Minimum direct gaps for a set of crystals that contain oxygen

For 18 crystals that contain oxygen, minimum direct gaps were calculated with VASP at the r2SCAN level, and the results are collected below. Relaxation of the structures had been done with PBEsol before this step. Unlike the other columns, the mean atomic mass comes from the formula and not from the calculations.

| crystal | structure | mean atomic mass (u) | minimum direct gap (eV) |
|---|---|---|---|
| ScBi3O6 | P3m1 | 76.79 | 2.02 |
| Ba3Zr2O7 | I4/mmm | 58.87 | 3.80 |
| Ga2InBiO6 | R3 | 55.92 | 3.07 |
| ZrHf2TiO8 | P1 | 52.01 | 3.39 |
| CaZrTiPbO6 | Pmm2 | 48.24 | 3.51 |
| MgVBiO5 | P2_1/c | 45.53 | 3.41 |
| ZrAl2PbO6 | P4/mmm | 44.84 | 3.05 |
| Y2ScInO6 | R3 | 43.36 | 4.66 |
| K3TaNb2O9 | P4/mmm | 41.87 | 2.46 |
| Sr2ZrTiO6 | Amm2 | 41.03 | 3.53 |
| Ti2SiPbO8 | P3m1 | 38.25 | 2.07 |
| Y2MgGeO6 | P4/mmm | 37.07 | 3.50 |
| MnGa2O4 | spinel | 36.91 | 1.76 |
| NaCoO2 | R-3m | 28.48 | 1.82 |
| Si3GeO8 | P3 | 23.74 | 5.28 |
| MnCO3 | R-3c | 22.99 | 3.33 |
| TiSi3O8 | P3 | 21.68 | 4.86 |
| MgO | Pm-3n | 20.15 | 3.38 |

For minimum direct gap, the range runs from 1.76 eV for MnGa2O4 up to 5.28 eV for Si3GeO8. In this table, minimum direct gap and mean atomic mass show no clear relation to each other.

For the rest of the table the mean minimum direct gap is 3.11 eV, whereas the 3 crystals that contain silicon average 4.07 eV. Close in minimum direct gap, at 3.41 eV and 3.38 eV, MgVBiO5 and MgO still lie well apart in mean atomic mass, with 45.53 u and 20.15 u.